Crystals of space group P3m1 that contain tellurium, minimum direct gap, lattice parameter a and formation energy

Here are 8 crystals of space group P3m1 that contain tellurium. Their minimum direct gap, lattice parameter a and formation energy were calculated with optB88-vdW in SIESTA. Mean atomic mass comes straight from the formula, not from the calculations.

| crystal | minimum direct gap (eV) | a (Å) | formation energy (eV/atom) | mean atomic mass (u) |
|---|---|---|---|---|
| Pb2SbAsTe5 | 0.3 | 4.4489 | −0.2138 | 138.79 |
| Zn2Cd3HgTe6 | 0.3 | 4.5746 | −0.3220 | 119.51 |
| Sn2SbAsTe5 | 0.3 | 4.4111 | −0.1770 | 119.12 |
| Ge2SbAsTe5 | 0.4 | 4.2956 | −0.0817 | 108.88 |
| WMoTe2S2 | 1.2 | 3.3958 | −0.5668 | 99.85 |
| Zn6Te2Se3S | 0.4 | 4.1136 | −0.6244 | 76.37 |
| ZnBeTeSe | 1.5 | 4.0141 | −0.5003 | 70.24 |
| Mg2Cd2TeS3 | 0.3 | 4.2393 | −1.0793 | 62.15 |

A larger lattice parameter a usually goes with a smaller minimum direct gap. Compare Ge2SbAsTe5 and Mg2Cd2TeS3: the lattice parameter a of Ge2SbAsTe5 is larger (4.2956 Å against 4.2393 Å), while its minimum direct gap is larger (0.4 eV against 0.3 eV).

Keep in mind that this type of calculation doesn't establish that every crystal listed can be made. Some are hypothetical.